Each row is one of 14 hydrogen interstitials, with its calculated defect formation energy and maximum shift of a host atom. The method was PET-OMAD-S, and the program was UPET 0.3.1.

| crystal | crystal structure | defect | defect formation energy (eV) | max. shift of a host atom (Å) |
|---|---|---|---|---|
| TiNb2CN2 | P-3m1 | H interstitial, cell of 25 atoms | 1.387 | 0.20 |
| NiB | Cmcm | H interstitial, cell of 25 atoms | 1.253 | 0.05 |
| CuP2 | P2_1/c | H interstitial, cell of 25 atoms | 0.974 | 0.33 |
| Si4Ge5Sn | I-4 | H interstitial, cell of 41 atoms | 0.924 | 0.49 |
| SiC | Amm2 | H interstitial, +3% biaxial strain in the (001) plane, cell of 33 atoms | 0.729 | 0.54 |
| YSc5N6 | P-3m1 | H interstitial, cell of 37 atoms | 0.604 | 0.13 |
| AgAuTe4 | P2/c | H interstitial, cell of 25 atoms | 0.515 | 0.29 |
| HfTiC2 | R-3m | H interstitial, cell of 29 atoms | 0.233 | 0.10 |
| LuH2 | fluorite | H interstitial, cell of 25 atoms | 0.220 | 0.04 |
| TiCoNiSi6 | P3m1 | H interstitial, cell of 37 atoms | 0.101 | 0.10 |
| TiAl3 | I4/mmm | H interstitial, cell of 37 atoms | 0.082 | 0.06 |
| Mg3TeC | Pm-3m | H interstitial, cell of 36 atoms | -0.034 | 0.21 |
| AlIn2SbP2 | I4mm | H interstitial, cell of 31 atoms | -0.086 | 1.76 |
| Pd | hcp | H interstitial, cell of 37 atoms | -0.239 | 0.03 |

No clear link between maximum shift of a host atom and defect formation energy appears here. The largest maximum shift of a host atom belongs to the H interstitial in AlIn2SbP2 (1.76 Å), and the smallest maximum shift of a host atom to the H interstitial in Pd (0.03 Å). The energies are for neutral defects, with atoms exchanged with the pure elements.